Comparison of density, formation energy and volume per atom across crystals of space group R-3m

Calculations with PBEsol in Quantum ESPRESSO 7.5 gave the density, formation energy and volume per atom of the 11 crystals of space group R-3m shown below. Unlike the other columns, the mean atomic mass requires no calculation, only the formula.

| crystal | density (g/cm³) | formation energy (eV/atom) | mean atomic mass (u) | volume per atom (Å³) |
|---|---|---|---|---|
| NbVC2 | 7.05 | -0.543 | 42 | 9.9 |
| GeSb2Te4 | 6.81 | -0.016 | 118 | 28.8 |
| Zr2V2C3N | 6.55 | -0.771 | 42 | 10.6 |
| Al4Cd | 4.21 | 0.053 | 44 | 17.4 |
| Zr3NbO8 | 6.43 | -3.221 | 41 | 10.6 |
| Mg4GaSb | 3.35 | -0.226 | 48 | 23.9 |
| BaGeO3 | 6.61 | -2.284 | 52 | 13.0 |
| KInO2 | 4.61 | -1.374 | 46 | 16.7 |
| HfVS4 | 5.65 | -0.929 | 60 | 17.5 |
| Ta6NbC7 | 13.69 | -0.678 | 90 | 10.9 |
| Pb2TeS | 8.15 | -0.450 | 144 | 29.2 |

Of all entries, Pb2TeS has the largest volume per atom, at 29.2 Å³. NbVC2 has the smallest, at 9.9 Å³. The volume per atom and the mean atomic mass broadly increase together across the table.

The trend does not hold for Al4Cd against Ta6NbC7. Although Al4Cd has a larger volume per atom, 17.4 Å³ compared with 10.9 Å³, its mean atomic mass of 44 u is lower than the 90 u of Ta6NbC7. For the 3 entries that contain niobium, the mean volume per atom comes to 10.5 Å³. For the rest it is 19.6 Å³.